## Point defects in crystals that contain nitrogen: change in volume per atom and density of states near the Fermi level

For 13 point defects in crystals that contain nitrogen, we calculated change in volume per atom and density of states near the Fermi level with PBEsol in the unnamed plane-wave code. The results are in the table.

| crystal | crystal structure | defect | change in volume (%) | DOS within 0.4 eV of the Fermi level (states/eV per atom) |
|---|---|---|---|---|
| Y2Sc3N5 | R-3m | 5% O | -0.314 | 0.06 |
| Zr3HfCN3 | Pmmm | Mo-doped, cell of 32 atoms | -0.901 | 0.28 |
| TaNbVN3 | P-6 | 5.56% S | 2.844 | 0.28 |
| Hf2Ti3C2N3 | R3m | Zr-doped, cell of 40 atoms | 0.188 | 0.30 |
| ZrN | rock salt | C-doped, cell of 32 atoms | 0.496 | 0.31 |
| Zr2HfTiN4 | P2/m | 12.5% S | 6.513 | 0.34 |
| Hf2Ti4C3N3 | Cm | 12.5% Fe | -1.138 | 0.35 |
| Ta3CN2 | R32 | Mo-doped, cell of 24 atoms | -0.719 | 0.38 |
| ZrTi4N5 | C2/m | Mo-doped, cell of 30 atoms | 0.268 | 0.40 |
| TaNbN | P3m1 | W-doped, cell of 27 atoms | -0.615 | 0.42 |
| ZrTi2Cr2N5 | R3m | 20% C | 1.603 | 0.44 |
| WN | WC type | Y-doped, cell of 36 atoms | 1.706 | 0.48 |
| Ti2N | rutile | 12.5% V | -1.918 | 0.52 |

The largest change in volume per atom is found for Zr2HfTiN4 with 12.5% S (6.513 %), the smallest change in volume per atom for Ti2N with 12.5% V (-1.918 %). There is no clear trend between change in volume per atom and density of states near the Fermi level among these crystals.